The table holds mean nearest-neighbour distance, band gap, ionisation energy and surface energy for 11 films with (100) faces. The values come from PBE calculations run in VASP 6.6.1.

```
crystal          crystal structure    film  mean nearest-neighbour distance (Å)  band gap (eV)  ionisation energy (eV)  surface energy (J/m²)
HfO2(100)                 I4_1/amd   8.0 Å                                 1.99           4.22                    6.71                    1.0
LaTi2TaO8(100)               I-4m2   3.5 Å                                 1.86           2.81                    6.87                    0.6
YAlGaN3(100)                  P2_1  15.3 Å                                 1.95           1.97                    3.79                    1.6
Zn4CdSe5(100)                I-4m2   8.2 Å                                 2.46           1.61                    5.66                    0.3
Ga5Sb2As2P(100)               Imm2   4.2 Å                                 2.44           1.29                    5.13                    0.4
Al5As4P(100)                  Imm2   8.0 Å                                 2.42           1.26                    5.44                    0.7
GaIn2P3(100)                 I-4m2   8.2 Å                                 2.47           1.24                    5.20                    0.6
Al3Ga2As5(100)               I-4m2   8.1 Å                                 2.46           1.13                    5.20                    0.6
In5Sb3As2(100)               I-4m2   9.2 Å                                 2.75           0.56                    4.62                    0.4
GaIn2N3(100)                 I-4m2   5.2 Å                                 2.03           0.45                    5.14                    1.4
Na2La2Sb2O(100)               Imm2   9.4 Å                                 2.69           0.40                    3.15                    0.5
```

Band gap ranges from 0.40 eV for Na2La2Sb2O(100) to 4.22 eV for HfO2(100). Crystals with a larger mean nearest-neighbour distance mostly have a smaller band gap.

Zn4CdSe5(100) goes against this: its mean nearest-neighbour distance is larger than that of GaIn2N3(100) (2.46 Å against 2.03 Å), yet its band gap is larger (1.61 eV against 0.45 eV). Mean band gap: 2.48 eV for the 3 crystals that contain oxygen, 1.19 eV for the rest.